# Density and volume per atom of crystals of three elements

We calculated density and volume per atom for 9 crystals of three elements with PET-MAD-S 1.6+D3(BJ), running UPET. The values follow. Mean atomic masses come from the formulas, not from the calculations.

| crystal | density (g/cm³) | volume per atom (Å³) | mean atomic mass (u) |
|---|---|---|---|
| AlGa2As3 (Imm2) | 4.812 | 22.498 | 65.2 |
| Mo3Se2S4 (P1) | 5.620 | 18.846 | 63.8 |
| HfSi3O8 (Fmm2) | 2.677 | 20.196 | 32.6 |
| GaInO2 (R3m) | 6.117 | 14.695 | 54.1 |
| Hf5Se4S6 (P-3m1) | 6.641 | 23.351 | 93.4 |
| HfTiO4 (P2_1) | 7.623 | 10.542 | 48.4 |
| ZrPtS4 (P2/m) | 5.525 | 20.765 | 69.1 |
| TaNb3P4 (C2) | 7.745 | 15.639 | 72.9 |
| Hg2IO (C2/c) | 8.928 | 25.299 | 136.0 |

Hg2IO has the largest volume per atom in the table, 25.299 Å³. The smallest belongs to HfTiO4, with 10.542 Å³. A larger volume per atom tends to go with a higher mean atomic mass, though not without exceptions. An exception is AlGa2As3. Its volume per atom, 22.498 Å³, is larger than that of TaNb3P4, 15.639 Å³, but its mean atomic mass, 65.2 u, is lower than the 72.9 u of TaNb3P4.